The effective electron mass and formation energy shown here for 7 crystals of three elements were obtained by calculation, with vdW-DF-C09 as the method and SIESTA as the program. Unlike the other columns, the mean atomic mass needs no calculation beyond the chemical formula.

| crystal | structure | mean atomic mass (u) | electron mass (mₑ) | formation energy (eV/atom) |
|---|---|---|---|---|
| CaSiF6 | Fm-3m | 22.77 | 0.567 | -3.6895 |
| TiGe2O6 | C2/c | 32.12 | 1.408 | -2.1502 |
| Ge2SnO6 | C2/c | 40.00 | 0.295 | -1.5820 |
| TaCuO3 | R-3c | 58.50 | 0.562 | -2.2336 |
| Tl2MoO6 | P-31m | 66.74 | 0.363 | -1.2482 |
| RbTlH2 | P4/mmm | 72.97 | 0.204 | 0.0466 |
| In4Se3S | P3m1 | 91.03 | 0.067 | -0.5400 |

- No crystal in the table exceeds RbTlH2 in formation energy, which reaches 0.0466 eV/atom there, and none falls below CaSiF6, at -3.6895 eV/atom.
- As a rule, though not a strict one, the crystals with a higher mean atomic mass are also those with a higher formation energy.
- TaCuO3 does not fit this tendency: its mean atomic mass is higher than that of TiGe2O6 (58.50 u against 32.12 u), yet its formation energy is lower (-2.2336 eV/atom against -2.1502 eV/atom).